## Crystals with the rutile structure: mean nearest-neighbour distance, density and band gap

We calculated the mean nearest-neighbour distance, density and band gap of 6 crystals with the rutile structure with TM, using VASP 6.6.1, and list them in the table. Only the mean atomic mass is not a calculated result. It is obtained from the formula.

<table>
<tr><th>crystal</th><th>mean nearest-neighbour distance (Å)</th><th>mean atomic mass (u)</th><th>density (g/cm³)</th><th>band gap (eV)</th></tr>
<tr><td>TiO2</td><td>1.960</td><td>26.6</td><td>4.2</td><td>1.94</td></tr>
<tr><td>HfO2</td><td>2.081</td><td>70.2</td><td>9.3</td><td>3.98</td></tr>
<tr><td>IrS2</td><td>2.321</td><td>85.4</td><td>8.1</td><td>0.00</td></tr>
<tr><td>WO2</td><td>1.977</td><td>71.9</td><td>10.7</td><td>0.00</td></tr>
<tr><td>IrSe2</td><td>2.448</td><td>116.7</td><td>9.5</td><td>0.00</td></tr>
<tr><td>IrO2</td><td>1.969</td><td>74.7</td><td>11.5</td><td>0.00</td></tr>
</table>

Crystals with a larger mean nearest-neighbour distance tend to have a higher mean atomic mass as well. Not every pair fits, however. Compared with IrO2, HfO2 has the larger mean nearest-neighbour distance, 2.081 Å against 1.969 Å, and still its mean atomic mass of 70.2 u is lower than the 74.7 u of IrO2.

Among these crystals, TiO2 has the smallest mean nearest-neighbour distance, 1.960 Å, and IrSe2 the largest, 2.448 Å. TiO2 and IrO2 have nearly the same mean nearest-neighbour distance, 1.960 Å and 1.969 Å, but clearly different mean atomic masses, 26.6 u and 74.7 u. Going down the group in the series IrO2 1.969 Å, IrS2 2.321 Å, IrSe2 2.448 Å, the mean nearest-neighbour distance increases steadily.